**Maximum atomic spin moments across crystals that contain tungsten**

For 9 crystals that contain tungsten we calculated the maximum atomic spin moments with PBE in CP2K, and the results are gathered in the table below. Before these calculations, all structures were relaxed with PBEsol. While the other values are calculated, the mean atomic mass is read off from the composition given by the formula.

```
crystal,max. spin moment of an atom (μB),mean atomic mass (u)
WMoSi2O8 (Immm),0.00,38.66
Ni3WO6 (R3),1.52,45.59
Nb2CrWN4 (Fmm2),1.71,59.71
TiNbVWO8 (Pm),1.76,41.96
FeW (CsCl type),1.80,119.84
CrWN2 (P-62m),1.84,65.96
Nb2VWO8 (Pmmm),2.12,45.72
MnW2B2 (P4/mbm),2.17,88.85
TaCrWN3 (P-6),2.43,76.47
```

The maximum atomic spin moment ranges from 0.00 μB for WMoSi2O8 up to 2.43 μB for TaCrWN3. Crystals with a larger maximum atomic spin moment mostly have a higher mean atomic mass as well, although the trend is not strict. One exception to this is Nb2VWO8, which has a larger maximum atomic spin moment than FeW (2.12 μB against 1.80 μB), yet its mean atomic mass of 45.72 u is lower than the 119.84 u of FeW. For the 4 crystals that contain oxygen, the maximum atomic spin moment averages 1.35 μB, whereas the other crystals come to 1.99 μB on average.

These results say nothing about whether every crystal listed here can be synthesised, and some are known only from calculations.